## Calculated transverse speed of sound, Poisson's ratio and longitudinal speed of sound of crystals that contain zinc

The table lists 13 crystals that contain zinc with their transverse speed of sound, Poisson's ratio and longitudinal speed of sound. All values were calculated with PET-OMat-S in UPET.

```
crystal        structure  transverse speed of sound (km/s)  Poisson's ratio  longitudinal speed of sound (km/s)
Na4Zn3HgAs4        I-42m                              1.82            0.301                               3.408
ZnSe         zinc blende                              2.34            0.286                               4.273
Zn2Ge2AsP3            C2                              3.26            0.227                               5.486
MgZnCd2Te4          Pmm2                              1.68            0.327                               3.306
Zn4Ni3Cu          I4/mmm                              2.55            0.325                               5.011
Na12Zn2SeS7         P3m1                              2.37            0.304                               4.462
Zn3SeS2             P3m1                              2.67            0.288                               4.902
Zn2TeSe            I-42d                              2.11            0.289                               3.874
ZnCo4Pb            P-6m2                              1.67            0.394                               3.997
ZnCdNi4O8            I-4                              2.81            0.343                               5.762
VZnCu2S4             I-4                              2.39            0.361                               5.136
Zn4Pb4SeS7            Cm                              1.67            0.334                               3.346
Zn2Ni3Pt            C2/m                              2.28            0.346                               4.702
```

The longitudinal speed of sound and the transverse speed of sound tend to rise together. A higher longitudinal speed of sound usually comes with a higher transverse speed of sound. Na4Zn3HgAs4 and ZnCo4Pb are a counterexample. With 3.997 km/s against 3.408 km/s, ZnCo4Pb has the higher longitudinal speed of sound. But its transverse speed of sound is lower: 1.67 km/s, against 1.82 km/s for Na4Zn3HgAs4. Split the table in two. The 3 crystals that contain nickel have a mean longitudinal speed of sound of 5.158 km/s. The remaining ones average 4.219 km/s.